## Lattice parameter a, density and formation energy in crystals of space group P-6m2 that contain chlorine, calculated values

PBE+D3(BJ) calculations in GPAW supply the lattice parameter a, density and formation energy for the 13 crystals of space group P-6m2 that contain chlorine of this table.

```
crystal,a (Å),density (g/cm³),formation energy (eV/atom)
VBiAs2Cl2,3.159,6.32,-0.1714
BiSbAs2Cl2,3.364,6.51,0.0379
TaBiAs2Cl2,3.141,7.89,-0.1455
MnCdAsCl,4.542,4.69,-0.1779
TaBi2SbCl2,3.336,9.15,-0.1692
CaCdAsCl,4.650,3.88,-1.0886
TaMoP2Cl2,3.085,6.56,-0.4583
TaSbAs2Cl2,3.274,6.96,-0.2134
WPCl,3.009,8.21,-0.0122
NbBiAs2Cl2,3.160,6.71,-0.2246
MgCdAsCl,4.543,4.10,-0.6610
VInP2Cl2,3.623,3.83,-0.4438
TaWP2Cl2,2.998,7.95,-0.0617
```

A higher density mostly goes with a smaller lattice parameter a. TaBi2SbCl2 has a higher density than TaMoP2Cl2 (9.15 g/cm³ against 6.56 g/cm³). Its lattice parameter a, at 3.336 Å, is nevertheless larger than the 3.085 Å of TaMoP2Cl2. The series VBiAs2Cl2 6.32 g/cm³, NbBiAs2Cl2 6.71 g/cm³, TaBiAs2Cl2 7.89 g/cm³ changes a single element down its group, and the density increases throughout. For CaCdAsCl and VInP2Cl2, the density is close, at 3.88 g/cm³ and 3.83 g/cm³. The lattice parameter a, at 4.650 Å and 3.623 Å, is not.